For each of 11 crystals of four elements, the table gives elastic constant C33, elastic constant C12 and mean nearest-neighbour distance. The values come from calculations with PBE+D3(BJ), carried out in the unnamed plane-wave code.

| crystal | C33 (GPa) | C12 (GPa) | mean nearest-neighbour distance (Å) |
|---|---|---|---|
| Sn2TeSeS2 (P3m1) | 31.4 | 33.9 | 2.693 |
| Ga2In2TeSe3 (P3m1) | 34.2 | 20.9 | 2.611 |
| HfSnSe2S2 (P3m1) | 36.5 | 28.1 | 2.610 |
| Zr4Te3Se3S2 (P3m1) | 36.9 | 39.3 | 2.703 |
| ZrSnSe2S2 (P3m1) | 37.6 | 28.4 | 2.618 |
| TaBiSe2S2 (P3m1) | 46.1 | 44.4 | 2.661 |
| ZrWTe2S2 (P-6m2) | 55.5 | 49.2 | 2.650 |
| WMoSe2S2 (P-6m2) | 66.3 | 45.4 | 2.469 |
| NbWSeS3 (P3m1) | 71.1 | 52.2 | 2.458 |
| YBiS2O (P4/nmm) | 94.1 | 63.7 | 2.463 |
| ScInSiS (P3m1) | 126.9 | 56.3 | 2.560 |

The largest mean nearest-neighbour distance in the table belongs to Zr4Te3Se3S2 (2.703 Å), the smallest mean nearest-neighbour distance to NbWSeS3 (2.458 Å). A higher elastic constant C33 mostly goes with a smaller mean nearest-neighbour distance in this set. The tendency does not hold in every case. Compare TaBiSe2S2 and Ga2In2TeSe3: the former has the higher elastic constant C33 (46.1 GPa against 34.2 GPa), but its mean nearest-neighbour distance is larger (2.661 Å against 2.611 Å).